**The mean nearest-neighbour distance and formation energy of crystals of space group C2**

The table below lists the mean nearest-neighbour distance and formation energy of 10 crystals of space group C2, calculated with PBEsol in VASP.

```
crystal        mean nearest-neighbour distance (Å)  formation energy (eV/atom)
LiAl4Cu3O8                                   1.804                      -2.154
TiC2O6                                       1.421                      -1.722
AlBN2                                        1.557                      -1.178
ZrHfSe2S2                                    2.424                      -1.070
VSn3Se2S6                                    2.473                      -0.453
Fe6CoNiB8                                    1.946                      -0.439
Ag4SiGePb2S8                                 2.320                      -0.250
Hf3Si3As8                                    2.459                      -0.241
Al2Ga2GeSb2Te                                2.532                      -0.128
BiSbTe3                                      2.937                      -0.055
```

In most cases, a crystal with a higher formation energy also has a larger mean nearest-neighbour distance, though this should be read as a tendency rather than a strict rule. Fe6CoNiB8 is one case that doesn't fit. Its formation energy of -0.439 eV/atom is higher than the -1.070 eV/atom of ZrHfSe2S2. Its mean nearest-neighbour distance of 1.946 Å is smaller than the 2.424 Å of ZrHfSe2S2.